# Calculated net spin moments per atom for crystals that contain oxygen

This file holds net spin moments per atom for 11 crystals that contain oxygen. The values come from r2SCAN calculations run in VASP 6.6.1. The structures used here come from an earlier relaxation with PBE. Note on mean atomic mass: it is derived from the formula alone.

| crystal | structure | net moment per atom (μB) | mean atomic mass (u) |
|---|---|---|---|
| BaHfFe2O6 | R32 | 1.00 | 52.35 |
| Sr2MnFeO6 | Fm-3m | 0.71 | 38.20 |
| MoO2 | P4_2/mnm | 0.67 | 42.65 |
| BaFe2P2O8 | P-1 | 0.62 | 33.77 |
| NbFeSn2O6 | Pmm2 | 0.50 | 48.22 |
| HfNiO3 | R-3 | 0.40 | 57.04 |
| TiNbO4 | P2_1 | 0.17 | 34.13 |
| HfVO4 | I4_1md | 0.17 | 48.90 |
| AlFe2BiO6 | R3 | 0.00 | 44.36 |
| SrZrFe2O6 | R32 | 0.00 | 38.65 |
| NiO | NiAs type | 0.00 | 37.35 |

In this table, the net spin moment per atom says little about the mean atomic mass.